In the unnamed code, with PBEsol, the defect formation energy, maximum atomic spin moment and density of states near the Fermi level were calculated for 8 point defects in crystals that contain copper, and the table reports the results.

```
crystal     crystal structure                                                      defect  defect formation energy (eV)  max. spin moment of an atom (μB)  DOS within 0.4 eV of the Fermi level (states/eV per atom)
Sr3Fe2CuO6             P4/mmm                            O interstitial, cell of 49 atoms                         −2.59                               3.0                                                       0.37
La2CoCuO6                 R-3                         La-on-Co antisite, cell of 40 atoms                         −1.33                               0.9                                                       0.51
MnInCu4                P6_3mc                         Cu-on-Mn antisite, cell of 36 atoms                         −0.07                               3.9                                                       0.37
FeCu2Se2S                P3m1                  Cu vacancy (next to 3 S), cell of 35 atoms                          0.94                               2.5                                                       0.56
Fe2Co3Cu3                P4mm  Co vacancy (next to 4 Co, 4 Cu and 4 Fe), cell of 31 atoms                          1.65                               2.6                                                       0.83
FeCu2SnSe4              I-42m                                Sn vacancy, cell of 31 atoms                          1.80                               3.0                                                       0.55
Hf2CoCu                P4/mmm                         Hf-on-Co antisite, cell of 32 atoms                          2.23                               0.4                                                       0.95
TbCuAs2                P4/nmm                                Tb vacancy, cell of 31 atoms                          4.71                               5.9                                                       1.68
```

The density of states near the Fermi level and the defect formation energy tend to rise together: crystals with a higher density of states near the Fermi level mostly show a higher defect formation energy. Compare the La-on-Co antisite in La2CoCuO6 and the Cu-on-Mn antisite in MnInCu4. Although the density of states near the Fermi level of the La-on-Co antisite in La2CoCuO6 is higher (0.51 states/eV per atom against 0.37 states/eV per atom), its defect formation energy (−1.33 eV) is lower than the −0.07 eV of the Cu-on-Mn antisite in MnInCu4. Among these crystals, the Tb vacancy in TbCuAs2 has the highest defect formation energy, at 4.71 eV, while the O interstitial in Sr3Fe2CuO6 has the lowest, at −2.59 eV.

Here every defect is neutral, and atoms are exchanged with the pure elements when the energies are computed.